**Calculated band gap and electron affinity of films with (001) faces**

Listed below are 10 films with (001) faces together with their band gap and electron affinity. These quantities were computed at the r2SCAN level, and VASP was used for all calculations. All calculations were performed on geometries previously relaxed with PBEsol.

| crystal | crystal structure | film | band gap (eV) | electron affinity (eV) |
|---|---|---|---|---|
| SnO2(001) | rutile | 4.8 Å | 0.886 | 5.61 |
| OsSe2(001) | Pa-3 | 11.9 Å | 0.260 | 4.69 |
| GaN(001) | rock salt | 12.7 Å | 0.623 | 4.17 |
| CdSb(001) | Pbca | 8.5 Å | 0.884 | 3.76 |
| SnTe2(001) | Pa-3 | 7.5 Å | 0.716 | 3.70 |
| Li3Ag2Br5(001) | – | 14 Å, Ag at the surface | 1.671 | 3.36 |
| ZrO2(001) | P2_1/c | 10.4 Å | 4.006 | 3.33 |
| YbTe(001) | – | 12 Å, Yb at the surface | 1.752 | 3.23 |
| MgF2(001) | rutile | 4.6 Å | 6.516 | 1.44 |
| KF(001) | rock salt | 5.3 Å | 5.938 | 0.38 |

Among the crystals considered, SnO2(001) has the largest electron affinity, at 5.61 eV, while the smallest electron affinity, 0.38 eV, is obtained for KF(001). A tendency for the electron affinity to be smaller in crystals whose band gap is larger can be seen in the table. An exception is found for SnO2(001) and GaN(001). The band gap of SnO2(001) is larger (0.886 eV against 0.623 eV), yet its electron affinity is larger (5.61 eV against 4.17 eV).